The table below lists the band gaps of 6 crystals of space group R-3c that contain oxygen, calculated with HSE06@PBE in GPAW 26.7.0. The structures themselves were relaxed with PBE, not with the method used for the values. The mean atomic mass column needs no calculation of the crystal. The formula fixes it.

```
crystal  mean atomic mass (u)  band gap (eV)
Sr4PdO6                    50           3.24
MgCO3                      17           7.09
Ba4PdO6                    68           2.83
Mg4PdO6                    27           3.71
Ca4PdO6                    33           3.49
LiNbO3                     30           4.45
```

Compare the mean atomic mass and band gap columns: a higher mean atomic mass tends to go with a smaller band gap. Not every pair follows this. For LiNbO3 and Mg4PdO6 the mean atomic mass is 30 u and 27 u, and the band gap is 4.45 eV and 3.71 eV, so LiNbO3 has the higher mean atomic mass but the larger band gap.